Calculated mean nearest-neighbour distance, minimum direct gap and surface energy of films that contain gallium

The table lists the mean nearest-neighbour distance, minimum direct gap and surface energy of 8 films that contain gallium, which we calculate with PBE in VASP.

| crystal | crystal structure | film | mean nearest-neighbour distance (Å) | minimum direct gap (eV) | surface energy (J/m²) |
|---|---|---|---|---|---|
| AlGa2InAs4(11-20) | R3m | 8.3 Å | 2.4923 | 1.147 | 0.511 |
| Ga3SbAsP(11-20) | P3m1 | 6.2 Å | 2.4616 | 0.483 | 0.516 |
| Ga5SbAs4(11-20) | R3m | 4.1 Å | 2.4562 | 1.598 | 0.389 |
| AlGa3As2P2(010) | Cm | 8.0 Å | 2.3867 | 1.593 | 0.659 |
| MgGaInO4(11-20) | R3m | 5.1 Å | 1.9629 | 1.476 | 1.118 |
| ScGaO3(11-20) | R3c | 5.2 Å | 1.9476 | 2.716 | 1.161 |
| AlGaIn2N4(11-20) | P3m1 | 5.1 Å | 1.9371 | 0.568 | 1.368 |
| GaBPN(11-20) | R3m | 6.4 Å | 1.7117 | 1.248 | 1.190 |

Ga5SbAs4(11-20) gives the lowest surface energy we find in this table, 0.389 J/m², while AlGaIn2N4(11-20) gives the highest surface energy, 1.368 J/m². As a tendency, the table pairs a larger mean nearest-neighbour distance with a lower surface energy.

AlGa2InAs4(11-20) and Ga5SbAs4(11-20) go against this tendency: AlGa2InAs4(11-20) has the larger mean nearest-neighbour distance (2.4923 Å against 2.4562 Å), yet its surface energy is higher, 0.511 J/m² against 0.389 J/m². Among the crystals that contain arsenic, 4 in all, the mean surface energy is 0.519 J/m². For the rest it is 1.209 J/m².